## Maximum shift of a host atom, defect formation energy and outward shift of the neighbours in point defects in crystals that contain tellurium, computed values

Calculated values only: maximum shift of a host atom, defect formation energy and outward shift of the neighbours of 8 point defects in crystals that contain tellurium, obtained with VASP at the rev-vdW-DF2 level.

| crystal | crystal structure | defect | max. shift of a host atom (Å) | defect formation energy (eV) | mean outward shift of neighbours (Å) |
|---|---|---|---|---|---|
| Mo4TeSe4S3 | P3m1 | Mo-on-S antisite (site 1 of 3), cell of 36 atoms | 0.324 | 5.03 | -0.2 |
| WTeSe | P-6m2 | Te-on-W antisite (next to 6 Se), cell of 36 atoms | 0.284 | 3.89 | 0.2 |
| Mo2Te3Se | P3m1 | Mo vacancy (next to 3 Se and 3 Te), cell of 23 atoms | 0.110 | 3.61 | 0.0 |
| MoTeS | P3m1 | Mo-on-Te antisite (site 2 of 4), cell of 36 atoms | 0.156 | 3.50 | -0.1 |
| GeBiSb3Te7 | P3m1 | Ge-on-Te antisite (site 6 of 7), cell of 36 atoms | 0.202 | 1.57 | -0.2 |
| GaGe2SbTe5 | P3m1 | Te vacancy (next to 6 Ge), cell of 35 atoms | 0.209 | 1.39 | 0.0 |
| SnBiSbTe4 | R3m | Bi-on-Sn antisite, cell of 28 atoms | 0.079 | 0.66 | 0.0 |
| WMo3Te8 | P-6m2 | W-on-Mo antisite (site 2 of 2), cell of 36 atoms | 0.004 | 0.60 | 0.0 |

Between the W-on-Mo antisite in WMo3Te8 (0.004 Å) and the Mo-on-S antisite in Mo4TeSe4S3 (0.324 Å) lies the whole spread of maximum shift of a host atom in this table. The maximum shift of a host atom mostly follows the defect formation energy: the higher the one, the larger the other, with some exceptions.

Compare the Mo vacancy in Mo2Te3Se with the Te vacancy in GaGe2SbTe5. The defect formation energy of the Mo vacancy in Mo2Te3Se is 3.61 eV, that of the Te vacancy in GaGe2SbTe5 1.39 eV, and yet the maximum shift of a host atom of the Mo vacancy in Mo2Te3Se (0.110 Å) is smaller than that of the Te vacancy in GaGe2SbTe5 (0.209 Å). Averaged over the 3 crystals that contain selenium, the maximum shift of a host atom is 0.239 Å, against 0.130 Å for the rest.

Neutral defects only. Atoms are exchanged with the pure elements in computing the energies.